This table covers volume per atom and density for 8 crystals of space group I-4m2. The numbers come from calculations. They were run in the unnamed code with r2SCAN. The atomic mass values are not results of the calculations. They follow from the composition in the formula.

| crystal | volume per atom (Å³) | density (g/cm³) | mean atomic mass (u) |
|---|---|---|---|
| K5BaSrSb3 | 43.166 | 3.023 | 79 |
| Al3Ga2Sb5 | 29.231 | 4.710 | 83 |
| InSn | 27.226 | 7.122 | 117 |
| Al3Ga2As5 | 22.839 | 4.326 | 60 |
| Al3Ga2P5 | 20.448 | 3.047 | 38 |
| CsRbOs4O12 | 14.409 | 7.499 | 65 |
| CsNaOs4O12 | 14.307 | 7.149 | 62 |
| TaGaO4 | 12.123 | 7.184 | 52 |

K5BaSrSb3 has the largest volume per atom in the table, at 43.166 Å³. TaGaO4 has the smallest, at 12.123 Å³. The density tends to go against the volume per atom. Crystals whose volume per atom is larger mostly have a density that is lower. An exception is Al3Ga2Sb5 compared with Al3Ga2P5. Its volume per atom is larger: 29.231 Å³ versus 20.448 Å³. Its density is higher: 4.710 g/cm³ versus 3.047 g/cm³. Density depends on two things: mean atomic mass and volume per atom. Al3Ga2Sb5 loses on volume, since its volume per atom is larger. It wins on mass, at 83 u against 38 u for Al3Ga2P5. The mass wins, so Al3Ga2Sb5 is denser. 3 of the crystals contain oxygen. Their mean volume per atom is 13.613 Å³. For the others it is 28.582 Å³. One element moves down its group in Al3Ga2P5 20.448 Å³, Al3Ga2As5 22.839 Å³, Al3Ga2Sb5 29.231 Å³. Each step raises the volume per atom.